For 6 crystals of space group P4mm that contain chlorine, the following table gives the lattice parameter a, density and effective hole mass. These values come from calculations with PBE, carried out in VASP. Mean atomic mass is included for comparison, but it comes from the formula and not from the calculations.

\begin{tabular}{lrrrr}
\hline
crystal & a (Å) & density (g/cm³) & hole mass (mₑ) & mean atomic mass (u) \\
\hline
CsTlBrCl & 4.8613 & 4.349 & 0.6 & 113 \\
InTlBrCl & 3.9676 & 5.723 & 0.4 & 109 \\
Pb2BrClF2 & 4.1577 & 7.034 & 1.3 & 95 \\
Cs2Sn2Br3Cl3 & 5.7650 & 3.681 & 0.1 & 85 \\
LiAg3Br2Cl2 & 4.0209 & 5.077 & 0.6 & 70 \\
Cs2Li2Br3Cl & 5.1936 & 3.436 & 0.9 & 69 \\
\hline
\end{tabular}

Of all the crystals in the table, Pb2BrClF2 has the largest effective hole mass, at 1.3 mₑ, whereas Cs2Sn2Br3Cl3 has the smallest effective hole mass, at 0.1 mₑ. Comparing the density with the effective hole mass across the table, we find no consistent pattern connecting them.